Table of outward shift of the neighbours and maximum shift of a host atom for point defects in crystals that contain phosphorus

All values in the following table come from PBE calculations in VASP and give the outward shift of the neighbours and maximum shift of a host atom of 13 point defects in crystals that contain phosphorus.

| crystal | crystal structure | defect | mean outward shift of neighbours (Å) | max. shift of a host atom (Å) |
|---|---|---|---|---|
| CuSnPF | P4/mmm | P vacancy, cell of 31 atoms | 0.150 | 1.189 |
| AlIn2As2P | Cm | Al-on-P antisite, cell of 36 atoms | 0.106 | 0.238 |
| In4As3P | I-42m | As-on-P antisite, cell of 32 atoms | 0.065 | 0.065 |
| Si2AsP | – | P-on-As antisite (site 2 of 3), sheet, cell of 36 atoms | -0.023 | 0.048 |
| Mg3P2 | Ia-3 | P vacancy (site 2 of 2), cell of 39 atoms | -0.032 | 0.170 |
| Al5GaP6 | Cm | Al vacancy (site 1 of 5), cell of 35 atoms | -0.032 | 0.046 |
| AlInSbP | R3m | Al-on-Sb antisite, cell of 28 atoms | -0.065 | 0.596 |
| In4Sb2AsP | Pm | As-on-Sb antisite (site 2 of 2), cell of 32 atoms | -0.128 | 0.147 |
| In2AsP | R3m | As vacancy, +3% biaxial strain in the (0001) plane, cell of 27 atoms | -0.143 | 0.343 |
| AlGaPN | R3m | P vacancy, cell of 27 atoms | -0.166 | 0.332 |
| Al2Ga5As5P2 | R3m | As vacancy (site 4 of 5), cell of 41 atoms | -0.242 | 0.375 |
| AlIn5P6 | P3m1 | P vacancy (site 1 of 6), cell of 35 atoms | -0.270 | 0.297 |
| In3AsP2 | P3m1 | In vacancy (next to 3 As and 1 P), cell of 23 atoms | -0.276 | 0.297 |

Looking at the maximum shift of a host atom, the values span from 0.046 Å for the Al vacancy in Al5GaP6 to 1.189 Å for the P vacancy in CuSnPF. We could not find any clear connection between the maximum shift of a host atom and the outward shift of the neighbours in these crystals.